For this part of the work we calculated the densities of states near the Fermi level of 18 crystals of space group P4/mmm that contain copper, using PBEsol as implemented in FLEUR MaX-R8.1, and the results are collected in the table below. We took the crystal structures as relaxed earlier with r2SCAN. The column for mean atomic mass is derived from the formulas alone and required no calculation.

| crystal | DOS within 0.2 eV of the Fermi level (states/eV per atom) | mean atomic mass (u) |
|---|---|---|
| Al3NiCu2 | 0.227 | 44.5 |
| Al2CuPt3 | 0.296 | 117.1 |
| AlCuPd2 | 0.188 | 75.8 |
| Nb2CuRu | 0.825 | 87.6 |
| GaCu2Ag | 0.268 | 76.2 |
| TlCu4S3 | 0.462 | 69.3 |
| Al2CuRu3 | 1.128 | 70.1 |
| AlCu2Mo | 0.288 | 62.5 |
| RbCu4S3 | 0.482 | 54.5 |
| Sc2GaCu | 0.884 | 55.8 |
| NbAlCu2 | 0.628 | 61.7 |
| Al2Ni3Cu | 0.524 | 48.9 |
| CuPd2Sn | 0.608 | 98.8 |
| Y3Zn2Cu | 0.980 | 76.8 |
| Al4CuRu | 0.345 | 45.4 |
| InCu2Au | 0.283 | 109.7 |
| MgZnCu6 | 0.298 | 58.9 |
| La2CuAu | 0.992 | 134.6 |

As far as this table shows, the mean atomic mass and the density of states near the Fermi level vary independently of each other. For the rest of the table the mean density of states near the Fermi level is 0.494 states/eV per atom, whereas for the 3 crystals that contain ruthenium it is 0.766 states/eV per atom. The density of states near the Fermi level ranges from 0.188 states/eV per atom for AlCuPd2 up to 1.128 states/eV per atom for Al2CuRu3. AlCuPd2 and Y3Zn2Cu have almost the same mean atomic mass (75.8 u and 76.8 u), yet their density of states near the Fermi level differs clearly, at 0.188 states/eV per atom and 0.980 states/eV per atom.